This table records the bulk moduli calculated for 9 crystals of space group P6_3/mmc. The unnamed code was used with PBEsol throughout. Unlike the other columns, the mean atomic mass followed directly from the chemical formula.

```
crystal  bulk modulus (GPa)  mean atomic mass (u)
Pb                       47                 207.2
WRe3                    366                 185.6
CuAu3                   171                 163.6
Mo                      251                  96.0
HfC                     247                  95.3
Cu3Ge                   149                  65.8
Co                      242                  58.9
Zr2AlN                  151                  55.9
TiS                     152                  40.0
```

The bulk moduli did not follow the mean atomic masses in any clear way.